# Table of density, band gap and volume per atom for crystals that contain zinc

We calculated the density, band gap and volume per atom of 8 crystals that contain zinc with rSCAN, using VASP, and collected the results in this table. The mean atomic mass column comes straight from the chemical formula, not from the calculations.

<table>
<tr><th>crystal</th><th>density (g/cm³)</th><th>mean atomic mass (u)</th><th>band gap (eV)</th><th>volume per atom (Å³)</th></tr>
<tr><td>YZn2Cu (Heusler)</td><td>6.95</td><td>70.8</td><td>0.0</td><td>16.928</td></tr>
<tr><td>MgScZn2 (Heusler)</td><td>4.77</td><td>50.0</td><td>0.0</td><td>17.409</td></tr>
<tr><td>ZnCdO2 (P3m1)</td><td>6.22</td><td>52.4</td><td>0.4</td><td>14.006</td></tr>
<tr><td>ZnO (P4_2/mnm)</td><td>5.46</td><td>40.7</td><td>1.2</td><td>12.386</td></tr>
<tr><td>ZnO (wurtzite)</td><td>5.71</td><td>40.7</td><td>1.2</td><td>11.841</td></tr>
<tr><td>Zn5TeSeS3 (Imm2)</td><td>4.79</td><td>63.0</td><td>1.6</td><td>21.812</td></tr>
<tr><td>ZnAl2O4 (spinel)</td><td>4.64</td><td>26.2</td><td>4.8</td><td>9.378</td></tr>
<tr><td>MgZnAl4O8 (F-43m)</td><td>4.12</td><td>23.3</td><td>5.3</td><td>9.371</td></tr>
</table>

Zn5TeSeS3 comes out on top for volume per atom with 21.812 Å³, while MgZnAl4O8 sits at the bottom with 9.371 Å³. On the whole, a higher mean atomic mass goes along with a larger volume per atom in this table. YZn2Cu and MgScZn2 go against the trend. With 70.8 u against 50.0 u, YZn2Cu has the higher mean atomic mass, yet its volume per atom of 16.928 Å³ is smaller than the 17.409 Å³ of MgScZn2.